## Calculated band gap, effective electron mass and effective hole mass of crystals of space group Cm

Calculations with AM05 in SIESTA gave the band gap, effective electron mass and effective hole mass listed here for 7 crystals of space group Cm. The structures had been relaxed beforehand with PBE. The mean atomic mass came from the formula, not from the calculations.

| crystal | band gap (eV) | electron mass (mₑ) | mean atomic mass (u) | hole mass (mₑ) |
|---|---|---|---|---|
| Cd4TeSe2S | 0.49 | 0.1 | 95.9 | 0.171 |
| Al4Ga3As6P | 1.27 | 0.1 | 57.0 | 0.177 |
| AlGa2In3N6 | 0.61 | 0.1 | 49.6 | 0.237 |
| ZnCdSn2PbSe5 | 0.31 | 0.2 | 101.7 | 0.323 |
| ZnCdSnPb2Se5 | 0.47 | 0.2 | 110.6 | 0.334 |
| MgZn4O5 | 1.22 | 0.2 | 36.6 | 0.562 |
| Sc3AlGa2N6 | 2.45 | 0.3 | 32.1 | 0.810 |

As a tendency, crystals with a larger effective hole mass also showed a larger effective electron mass. For effective hole mass, the extremes were Sc3AlGa2N6 at 0.810 mₑ and Cd4TeSe2S at 0.171 mₑ.

Band gaps calculated with AM05 are usually smaller than measured ones.